The elastic constant C33, elastic constant C13, lattice parameter a and elastic constant C12 of crystals of space group P4/nmm that contain bismuth

Using VASP at the PBE+D3(BJ) level, we calculated the elastic constant C33, elastic constant C13, lattice parameter a and elastic constant C12 of 7 crystals of space group P4/nmm that contain bismuth. The table summarizes the results.

```
crystal,C33 (GPa),C13 (GPa),a (Å),C12 (GPa)
InBi,47.5,29,4.912,37
Bi2Te2O,64.5,38,4.197,53
Bi2Se2O,73.1,39,4.043,67
BiBrO,27.5,24,3.937,58
YBiS2O,93.9,36,3.895,64
LiBiSO,89.8,45,3.891,63
LuBiS2O,95.9,38,3.860,64
```

A higher elastic constant C33 mostly goes with a smaller lattice parameter a. Compared with BiBrO, Bi2Te2O has a higher elastic constant C33, 64.5 GPa against 27.5 GPa, and nevertheless a larger lattice parameter a, 4.197 Å against 3.937 Å.